Using VASP 6.6.1 with LDA, the elastic constant C33 and transverse speed of sound were calculated for 8 crystals that contain iron, and the results are collected in the table below.

| crystal | C33 (GPa) | transverse speed of sound (km/s) |
|---|---|---|
| FeCo2Ni (P4/mmm) | 294.22 | 3.5 |
| HfTi2Fe (P4/mmm) | 207.85 | 2.5 |
| FeNiPt2 (P4/mmm) | 341.31 | 2.6 |
| FeCoNiPt (P4mm) | 321.44 | 3.0 |
| Fe2CoNi (P4/mmm) | 377.51 | 3.6 |
| MnFe2 (CdI2 type) | 686.52 | 4.3 |
| Mn2FeNi (P4/mmm) | 502.60 | 4.3 |
| Fe2Ni (I4/mmm) | 360.18 | 2.6 |

There is a general tendency for the elastic constant C33 and the transverse speed of sound to rise together, so a higher elastic constant C33 usually comes with a higher transverse speed of sound. An exception is Fe2Ni: its elastic constant C33 is higher than that of FeCo2Ni (360.18 GPa against 294.22 GPa), yet its transverse speed of sound is lower (2.6 km/s against 3.5 km/s). Looking at the elastic constant C33, the two ends of the range are MnFe2 with 686.52 GPa and HfTi2Fe with 207.85 GPa.